Formation energy, band gap and mean nearest-neighbour distance across a set of crystals that contain oxygen

Using CP2K at the LDA level, we computed the formation energy, band gap and mean nearest-neighbour distance of 10 crystals that contain oxygen. The table collects these results. No calculation is behind the mean atomic mass. The formula of each crystal determines it.

\begin{tabular}{lrrrrr}
\hline
crystal & structure & formation energy (eV/atom) & band gap (eV) & mean atomic mass (u) & mean nearest-neighbour distance (Å) \\
\hline
MoGeO4 & Cmmm & -2.0186 & 0.0 & 38.8 & 1.8802 \\
NaBiO3 & R3c & -1.1868 & 0.6 & 56.0 & 2.1254 \\
Sc2GaInO6 & R-3 & -2.9072 & 3.7 & 37.0 & 2.0053 \\
TiSiO4 & F-43m & -3.0749 & 4.1 & 23.3 & 1.6408 \\
Si3Bi4O12 & I-43d & -2.1622 & 3.9 & 58.5 & 1.7458 \\
CaInAsO & P6\_3mc & -1.5460 & 0.8 & 61.5 & 2.2745 \\
GaSiGeO6 & P2 & -1.9495 & 0.0 & 29.6 & 1.6554 \\
CaZnO2 & C2/m & -2.3749 & 2.6 & 34.4 & 2.0638 \\
Cr2SeI2O & Pmm2 & -0.7579 & 0.0 & 75.5 & 2.3561 \\
SiGeO4 & F-43m & -2.3476 & 4.8 & 27.5 & 1.6134 \\
\hline
\end{tabular}

The 4 crystals that contain silicon have a mean band gap of 3.2 eV, the others one of 1.3 eV. Crystals with a larger band gap mostly have a lower formation energy, although this is a tendency rather than a strict rule. Compare NaBiO3 with MoGeO4. Although NaBiO3 has the larger band gap of the two (0.6 eV against 0.0 eV), its formation energy of -1.1868 eV/atom is higher than the -2.0186 eV/atom of MoGeO4. Another case that goes against the trend involves Si3Bi4O12 and CaZnO2. Although the band gap of Si3Bi4O12 (3.9 eV) is larger than that of CaZnO2 (2.6 eV), the formation energy of Si3Bi4O12 (-2.1622 eV/atom) is higher than that of CaZnO2 (-2.3749 eV/atom).